## Crystals that contain oxygen: volume per atom and net spin moment per atom

For 13 crystals that contain oxygen, I calculated volume per atom and net spin moment per atom with PBE+U in VASP 6.6.1, and the table collects them.

```
crystal      structure  volume per atom (Å³)  net moment per atom (μB)
VMnO3           P2_1/c                 10.47                      0.00
Zn3Cr8CoO16       C222                 10.86                      0.11
NaLiV3O7          Fmmm                 11.11                      0.00
Cr9CuAg2O16      P-4m2                 11.43                      0.89
Na5Mn7O16         P2/m                 11.70                      0.79
Ni2Ge2O7          C2/m                 11.79                      0.18
LiVSnO4           Imma                 12.03                      0.00
MnZn7Co2O10       P3m1                 12.57                      0.25
BaCaV2O7          Immm                 12.83                      0.00
NaFeP3O9         P-6c2                 13.17                      0.00
Sr3Co2O5F2      I4/mmm                 13.35                      0.33
Sr2CaCo2O5        C2/c                 14.05                      0.00
BaSr2Mn2O5        Immm                 16.10                      0.91
```

In this table, volume per atom and net spin moment per atom don't appear to be related in any clear way.

Some of the crystals listed exist only on paper, and calculations of this kind do not settle whether all of them can be made.